**Effective hole mass and density for a set of crystals that contain selenium**

For 10 crystals that contain selenium, we calculated the effective hole mass and density with PBEsol in GPAW, and the results are collected in the table below.

```
crystal	hole mass (mₑ)	density (g/cm³)
Mg4Te2SeS (P3m1)	0.50	3.37
Mg3TeSe2 (P6_3mc)	0.53	3.50
CsK3Se6 (Cm)	1.37	3.91
Mg3Ag2Se4 (P-43m)	0.20	4.49
SrSe (rock salt)	0.41	4.62
Mg3Te2Se (P-6m2)	0.39	4.64
ZnCu2SiSe3S (P1)	0.34	5.08
ZnCd4Se3S2 (Cm)	0.20	5.35
Zn2Cd2Te2SeS (P3m1)	0.20	5.55
Cd4TeSe2S (P-42m)	0.15	5.59
```

A higher density mostly goes together with a smaller effective hole mass. For CsK3Se6 and Mg4Te2SeS, the trend does not hold: the density is 3.91 g/cm³ for CsK3Se6 and 3.37 g/cm³ for Mg4Te2SeS, whereas the effective hole mass is 1.37 mₑ and 0.50 mₑ, respectively, so the effective hole mass of CsK3Se6 is larger. Cd4TeSe2S shows the highest density in the set, 5.59 g/cm³, and Mg4Te2SeS the lowest, 3.37 g/cm³.